Computed work function and density of states near the Fermi level for selected films that contain rhodium

The table below listed the work function and density of states near the Fermi level of 12 films that contain rhodium, all calculated with PBE in Quantum ESPRESSO 7.5.

```
crystal         crystal structure                     film  work function (eV)  DOS within 0.2 eV of the Fermi level (states/eV per atom)
Rh2Ir4P3(111)                   –  10 Å, Rh at the surface                4.51                                                        0.4
LaRhGe3(100)                 I4mm                    6.7 Å                3.92                                                        0.4
TiAlRh2(110)                    –   8 Å, Ti at the surface                4.64                                                        0.8
Al4CuRh(100)                 I422                    9.0 Å                4.34                                                        0.4
Al3Rh(110)                 P4/mmm                    4.0 Å                4.44                                                        0.6
RhIrO4(100)                  Cmmm                    6.4 Å                6.29                                                        0.9
Pt2Rh3Re5(110)                  –  10 Å, Pt at the surface                5.08                                                        1.2
PtRh(111)                       –   9 Å, Pt at the surface                5.53                                                        1.6
CoRh3Si4(010)                   –   9 Å, Co at the surface                4.65                                                        0.4
AlAgRhRu(110)               F-43m                    6.6 Å                4.76                                                        1.3
HfRh3(111)             Cu3Au type                    4.5 Å                4.55                                                        1.2
LaRhSi3(100)                 I4mm                    4.3 Å                4.08                                                        0.7
```

The largest work function in the table belonged to RhIrO4(100), at 6.29 eV, while LaRhGe3(100) had the smallest work function, at 3.92 eV. When the crystals were compared by work function and by density of states near the Fermi level, a larger work function was mostly matched by a higher density of states near the Fermi level.

Comparing CoRh3Si4(010) with LaRhSi3(100) gave a counterexample. The work function of CoRh3Si4(010), 4.65 eV, was larger than that of LaRhSi3(100), 4.08 eV, whereas its density of states near the Fermi level, 0.4 states/eV per atom, was lower than the 0.7 states/eV per atom found for LaRhSi3(100). Another departure appeared when RhIrO4(100) was compared with AlAgRhRu(110). Although RhIrO4(100) had a larger work function (6.29 eV versus 4.76 eV), the density of states near the Fermi level we obtained for it, 0.9 states/eV per atom, was lower than that of AlAgRhRu(110), which was 1.3 states/eV per atom. With a work function of 4.51 eV, Rh2Ir4P3(111) was close to HfRh3(111) at 4.55 eV. Their densities of states near the Fermi level, however, were clearly apart, at 0.4 states/eV per atom and 1.2 states/eV per atom.